We calculated the minimum direct gaps of 16 crystals that contain nitrogen with RPBE, using Quantum ESPRESSO 7.5. The results are shown in the table below. These calculations did not relax the structures themselves. The structures had already been relaxed with PBEsol. The mean atomic mass is given for reference. It follows from the formula and is not something the calculations produce.

```
crystal    structure  minimum direct gap (eV)  mean atomic mass (u)
NaNO3           R-3c                    3.344                  17.0
Si2CN4          Aea2                    4.476                  17.7
Si2GeN4       P2_1/m                    3.970                  26.4
Si2GeN4           Pm                    3.918                  26.4
Si3Ge3N8          R3                    3.277                  29.6
Ge2SiN4       spinel                    1.871                  32.8
Ge2SiN4         Imma                    2.531                  32.8
Ga3AlN4        P-43m                    2.451                  36.5
ScAlInN3          Cm                    2.193                  38.1
YAl2InN4        P2/m                    1.619                  39.2
Sn2CN4          Aea2                    1.987                  43.6
Cs2S3N2O3         Pm                    1.368                  43.8
Si2PbN4       P2_1/m                    1.057                  45.6
Ga3InN4        P-43m                    1.118                  47.5
Y2ScInN4        C2/m                    1.492                  49.2
GaInN2          P3m1                    0.444                  53.1
```

- There is a tendency in the table: where the mean atomic mass is higher, the minimum direct gap is usually smaller. It is a tendency, not a strict law, so some crystals may not follow it.
- We can see an exception when we compare Si2GeN4 (P2_1/m) with NaNO3. Si2GeN4 (P2_1/m) has the higher mean atomic mass (26.4 u against 17.0 u), and yet its minimum direct gap of 3.970 eV is larger than the 3.344 eV of NaNO3.
- A second exception appears when we compare ScAlInN3 with Ge2SiN4 (spinel). The mean atomic mass of ScAlInN3 is 38.1 u, against 32.8 u for Ge2SiN4 (spinel), yet its minimum direct gap of 2.193 eV is larger than the 1.871 eV of Ge2SiN4 (spinel).